# Results for crystals of space group R3c: volume per atom, band gap and formation energy

For 13 crystals of space group R3c, the volume per atom, band gap and formation energy were calculated with vdW-DF-cx using SIESTA 5.4.2. The results are given in the table below. The mean atomic mass in the table was obtained from the chemical formula and was not a result of the calculations.

```
crystal,volume per atom (Å³),mean atomic mass (u),band gap (eV),formation energy (eV/atom)
NaTaS3,20.9,60,0.9,-1.205
VCrO3,9.5,30,0.0,-2.269
CrSbO3,11.6,44,1.2,-1.667
CrCoO3,9.0,32,0.2,-1.695
RuSbO3,11.5,54,0.0,-1.074
LiTaS3,18.7,57,0.8,-1.242
Na3AsS3,22.2,34,2.1,-0.984
CsPbF3,22.2,79,3.4,-2.719
TaAgS3,19.8,77,0.5,-0.789
Ag3AsS3,20.4,71,0.7,-0.161
Cu3AsS3,17.3,52,0.7,-0.189
KTaS3,22.5,63,0.6,-1.315
CrFeO3,9.6,31,0.5,-1.820
```

When the crystals were compared pairwise, the one with the larger volume per atom usually also had the larger band gap. The trend was broken by KTaS3 and CrSbO3: although the volume per atom was larger for KTaS3 (22.5 Å³) than for CrSbO3 (11.6 Å³), the band gap of KTaS3 was smaller, at 0.6 eV against 1.2 eV.

The mean band gap was 0.4 eV among the 5 crystals that contain oxygen and 1.2 eV among those that did not. The band gap showed no steady trend down the group, as the series LiTaS3 0.8 eV, NaTaS3 0.9 eV, KTaS3 0.6 eV illustrates. A similar volume per atom did not imply a similar band gap: Na3AsS3 (22.2 Å³) and KTaS3 (22.5 Å³) had values of band gap of 2.1 eV and 0.6 eV, respectively.